Calculated values: basal-plane product of resistivity and mean free path, formation energy and lattice parameter a of crystals of space group P3m1

Each of the 10 crystals of space group P3m1 below is given with its basal-plane product of resistivity and mean free path, formation energy and lattice parameter a. These were calculated with r2SCAN in VASP.

```
crystal,basal-plane product of resistivity and mean free path (×10⁻¹⁶ Ω m²),formation energy (eV/atom),a (Å)
HfTiPC,12.20,-0.9567,3.3031
CuAgSn2,8.12,0.2747,3.2614
ZrHf2CN2,9.32,-1.7550,3.2428
TiIn2Ag,16.81,0.0959,3.1264
Ag2AuSb,8.66,0.1636,3.1002
MoSi2C3,21.62,0.0341,3.0979
NbVC,25.80,-0.5515,3.0182
TaVC,24.08,-0.6079,3.0144
TiMoC,38.56,-0.5564,3.0078
AlWN2,15.85,-0.7730,2.9781
```

At 38.56 ×10⁻¹⁶ Ω m², the basal-plane product of resistivity and mean free path of TiMoC is the largest here. The basal-plane product of resistivity and mean free path of CuAgSn2, 8.12 ×10⁻¹⁶ Ω m², is the smallest. Most pairs of crystals follow one pattern. The one with the larger lattice parameter a has the smaller basal-plane product of resistivity and mean free path.

NbVC and AlWN2 go against this. The lattice parameter a of NbVC is larger, 3.0182 Å against 2.9781 Å. Yet its basal-plane product of resistivity and mean free path is larger, 25.80 ×10⁻¹⁶ Ω m² against 15.85 ×10⁻¹⁶ Ω m². HfTiPC and Ag2AuSb likewise do not follow the tendency. With 3.3031 Å, the lattice parameter a of HfTiPC is larger than the 3.1002 Å of Ag2AuSb. Its basal-plane product of resistivity and mean free path of 12.20 ×10⁻¹⁶ Ω m² is nonetheless larger than 8.66 ×10⁻¹⁶ Ω m². Crystals that contain silver, 3 of them, have a mean basal-plane product of resistivity and mean free path of 11.20 ×10⁻¹⁶ Ω m². The remaining ones have a mean of 21.06 ×10⁻¹⁶ Ω m².